This table covers 10 point defects in crystals that contain niobium. Their distance to the site's neighbours and change in volume per atom come from PET-OMAD-S calculations run in UPET 0.3.1.

```
crystal     crystal structure                      defect  mean distance to neighbours (Å)  change in volume (%)
Nb3B2                  P4/mbm  Ta-doped, cell of 30 atoms                             2.45                -0.052
Ti3NbC4                  Pmmm                     12.5% B                             2.21                 1.530
NbAl2Ru                 I-4m2                    12.5% Zr                             2.84                 0.939
K2NbSbO6                 Pmm2  Na-doped, cell of 40 atoms                             2.79                -0.473
Zr2Hf2NbN5                R3m                    16.7% Ti                             2.21                -1.264
Nb2AlC                   R-3m                    14.3% Ga                             3.00                -0.202
NbSi2                  P6_422                    5.56% As                             2.87                 0.535
K3NbO8                  I-42m  Na-doped, cell of 48 atoms                             2.70                -1.526
NbWCN                    P3m1  Sn-doped, cell of 36 atoms                             2.27                 1.526
ScNbSi                   Fmmm                      25% Al                             2.74                 2.103
```

Across the table, the change in volume per atom says little about the distance to the site's neighbours.